## Maximum zone-centre phonon frequency without LO shift and shear modulus for a set of crystals that contain aluminium

The table below gives the calculated maximum zone-centre phonon frequency without LO shift and shear modulus of 9 crystals that contain aluminium, obtained with PET-MAD-S 1.6 in UPET. The mean atomic mass column is derived from the formula and is not a result of the runs.

| crystal | structure | mean atomic mass (u) | max. phonon at Γ, no LO shift (cm⁻¹) | shear modulus (GPa) |
|---|---|---|---|---|
| AlGaIn4Sb6 | P3m1 | 107.2 | 310 | 23 |
| AlGaCu | Fmmm | 53.4 | 312 | 27 |
| Al5As4P | Cm | 46.6 | 415 | 41 |
| Al5InP6 | Pmm2 | 36.3 | 459 | 44 |
| AlGa4N5 | I-4 | 37.6 | 709 | 115 |
| Al3B2As3P2 | R3m | 38.9 | 728 | 60 |
| Sc3AlIn2N6 | P3m1 | 39.6 | 732 | 53 |
| AlB4As2P3 | R3m | 31.3 | 746 | 101 |
| Sr4NbAlO8 | C2/m | 42.7 | 760 | 78 |

On the whole, the shear modulus is higher where the maximum zone-centre phonon frequency without LO shift is higher. Not every pair fits. Sc3AlIn2N6 has a maximum zone-centre phonon frequency without LO shift of 732 cm⁻¹ and AlGa4N5 one of 709 cm⁻¹, yet the shear modulus of Sc3AlIn2N6 (53 GPa) is lower than that of AlGa4N5 (115 GPa). Splitting the table, the 3 crystals that contain indium give a mean shear modulus of 40 GPa, the remainder 70 GPa. For Sc3AlIn2N6 and AlB4As2P3 the maximum zone-centre phonon frequency without LO shift is almost equal (732 cm⁻¹, 746 cm⁻¹), whereas the shear modulus is 53 GPa for one and 101 GPa for the other. AlGa4N5 has the highest shear modulus in the table (115 GPa), and AlGaIn4Sb6 the lowest shear modulus (23 GPa).